The Poisson's ratio, Debye temperature and volume per atom in this table belong to 10 crystals that contain iron and result from calculations with EAM in LAMMPS.

```
crystal      structure  Poisson's ratio  elastic Debye temperature (K)  volume per atom (Å³)
Fe2CoPt          P-6m2           0.3979                         258.55                 11.86
Fe2Ni3Pt3         Pmm2           0.3800                         265.80                 12.20
FeCu            P4/mmm           0.3730                         297.33                 11.99
Fe3Ni3Pt           R3m           0.3540                         310.26                 11.70
FeCoNiPd          Pmmm           0.3478                         342.19                 12.31
Fe2Co3Ni2Pd       Pmm2           0.3525                         350.68                 11.75
Fe2Ni8PdPt        P2/m           0.3343                         365.59                 11.49
Fe3Co3Ni2         P2/m           0.3472                         366.36                 11.26
Fe2Ni5Pd          Pmmm           0.3295                         371.95                 11.66
Fe2Co3Ni3       Pmc2_1           0.3321                         395.78                 11.18
```

The volume per atom ranges from 11.18 Å³ for Fe2Co3Ni3 up to 12.31 Å³ for FeCoNiPd. You can see a tendency for the volume per atom to be smaller where the Debye temperature is higher. The tendency breaks for FeCoNiPd and Fe2CoPt. With 342.19 K against 258.55 K, the Debye temperature of FeCoNiPd is higher, yet its volume per atom (12.31 Å³) is larger than that of Fe2CoPt (11.86 Å³).

Not every crystal here is known to exist. Calculations of this kind do not show which ones can be made.